Calculated values of the density and volume per atom are presented for 19 crystals of space group R-3m. The calculations were carried out with VASP at the SCAN+rVV10 level. The mean atomic mass is not a calculated quantity but follows directly from the chemical formula.

<table>
<tr><th>crystal</th><th>density (g/cm³)</th><th>volume per atom (Å³)</th><th>mean atomic mass (u)</th></tr>
<tr><td>Bi2Te2Se</td><td>7.66</td><td>32.608</td><td>150.43</td></tr>
<tr><td>Bi2Te2S</td><td>7.43</td><td>31.512</td><td>141.04</td></tr>
<tr><td>Pb2SeS</td><td>7.95</td><td>27.449</td><td>131.36</td></tr>
<tr><td>Sb2Te3</td><td>6.44</td><td>32.293</td><td>125.26</td></tr>
<tr><td>Sn2SeS</td><td>5.66</td><td>25.574</td><td>87.11</td></tr>
<tr><td>LaHfN2</td><td>10.21</td><td>14.037</td><td>86.35</td></tr>
<tr><td>CuAg</td><td>9.99</td><td>14.252</td><td>85.71</td></tr>
<tr><td>ZrHfN2</td><td>10.60</td><td>11.659</td><td>74.43</td></tr>
<tr><td>Sn2SeS3</td><td>4.73</td><td>24.141</td><td>68.76</td></tr>
<tr><td>Ge2SeS</td><td>5.15</td><td>20.642</td><td>64.07</td></tr>
<tr><td>HfTiN2</td><td>10.08</td><td>10.473</td><td>63.59</td></tr>
<tr><td>HgCN2</td><td>7.16</td><td>13.947</td><td>60.15</td></tr>
<tr><td>LaCuO2</td><td>5.45</td><td>17.845</td><td>58.61</td></tr>
<tr><td>CoCl2</td><td>3.51</td><td>20.469</td><td>43.28</td></tr>
<tr><td>Zr2V2C3N</td><td>6.45</td><td>10.763</td><td>41.80</td></tr>
<tr><td>CdCN2</td><td>4.84</td><td>13.068</td><td>38.11</td></tr>
<tr><td>NaYO2</td><td>4.41</td><td>13.549</td><td>35.97</td></tr>
<tr><td>ZnCN2</td><td>4.20</td><td>10.429</td><td>26.35</td></tr>
<tr><td>Al2CO</td><td>3.47</td><td>9.807</td><td>20.49</td></tr>
</table>

A larger volume per atom is, for the most part, accompanied by a higher mean atomic mass. One exception is CoCl2 relative to ZrHfN2. The volume per atom is 20.469 Å³ for CoCl2 and 11.659 Å³ for ZrHfN2, but the mean atomic mass of CoCl2, 43.28 u, is lower than the 74.43 u of ZrHfN2.

Bi2Te2Se shows the largest volume per atom of the set (32.608 Å³). At the other end lies Al2CO, with 9.807 Å³. A mean volume per atom of 32.138 Å³ is obtained for the 3 crystals that contain tellurium, as opposed to 16.131 Å³ for the rest of the set. The series Ge2SeS 20.642 Å³, Sn2SeS 25.574 Å³, Pb2SeS 27.449 Å³ differs only in one element, taken from successive rows of the same group, and shows a steady increase in the volume per atom.